Minimum direct gaps of crystals that contain tungsten from calculation

Using VASP with G0W0@PBEsol, we calculated the minimum direct gaps of 13 crystals that contain tungsten, and the results are collected in the table. Relaxation of the structures had been done with PBE+D3(BJ) ahead of these runs. The mean atomic mass needs no calculation beyond the formula itself.

```
crystal   structure  mean atomic mass (u)  minimum direct gap (eV)
Cu2WS4        P-42m                 62.74                      2.6
WSeS            R3m                 98.29                      2.3
WMoS4            Pm                 68.01                      2.0
WSe2       P6_3/mmc                113.93                      2.0
W2SeS3         P3m1                 90.47                      1.9
WTeS            R3m                114.50                      1.8
Au2WS4        P-42m                100.86                      1.8
WMoSe2S2         Cm                 83.64                      1.7
W2TeS3         P3m1                 98.58                      1.5
WSeS          P-6m2                 98.29                      1.5
W2Te3Se        P3m1                138.24                      1.3
W2TeSe3      Pmn2_1                122.03                      1.1
WTeSe         P-6m2                130.14                      1.1
```

For WSeS (R3m) and W2TeS3, the mean atomic mass hardly differs (98.29 u against 98.58 u), while the minimum direct gap does (2.3 eV against 1.5 eV). As a rule, though not always, the entries with a higher mean atomic mass show a smaller minimum direct gap. For WSe2 (mean atomic mass 113.93 u, minimum direct gap 2.0 eV) and WMoSe2S2 (mean atomic mass 83.64 u, minimum direct gap 1.7 eV), the tendency fails: the higher mean atomic mass belongs to WSe2, yet its minimum direct gap is larger. The comparison of WTeS with W2TeS3 runs against the tendency too: mean atomic mass is 114.50 u for WTeS and 98.58 u for W2TeS3, so WTeS has the higher mean atomic mass, but minimum direct gap is 1.8 eV for WTeS and 1.5 eV for W2TeS3, which makes it larger for WTeS. Mean minimum direct gap: 1.4 eV for the 5 crystals that contain tellurium, 2.0 eV for the others.